Calculated values of minimum direct gap, minimum optical phonon frequency and refractive index are reported here for 17 crystals of space group R3m. They were obtained with the unnamed plane-wave code at the PBEsol level.

```
crystal,minimum direct gap (eV),min. optical phonon at Γ (cm⁻¹),long-wavelength refractive index
ZnBeS2,3.2,110,2.39
Al4GaN5,3.1,109,2.20
PbZrO3,3.0,84,2.45
Mg2SeS,2.7,42,2.11
SnPbO3,2.2,63,2.41
ZrSi2N4,2.2,135,2.82
ZnS,2.1,48,2.46
AlGa4N5,2.0,88,2.38
RbLuAsI,2.0,57,2.52
Al4GaAsP4,1.8,56,3.00
Sc3GaInN5,1.7,86,3.07
Mg2Zn3SeS4,1.7,37,2.34
Sc3AlInN5,1.6,102,3.00
Al4CdAs4Se,1.4,35,3.04
ZnPbSeS,1.4,27,2.84
Mg2BeCd2Te5,1.4,20,2.68
TiSiC2,1.4,164,3.65
```

On the whole, the minimum direct gap tends to be smaller where the refractive index is higher. ZrSi2N4 and Mg2Zn3SeS4 provide a counterexample. The refractive index of ZrSi2N4 is higher (2.82 against 2.34), but the minimum direct gap of ZrSi2N4 is larger (2.2 eV against 1.7 eV). Sc3GaInN5 and ZnPbSeS also run counter to the trend: although the refractive index of Sc3GaInN5 is higher (3.07 compared with 2.84), its minimum direct gap, at 1.7 eV, is larger than that of ZnPbSeS, at 1.4 eV.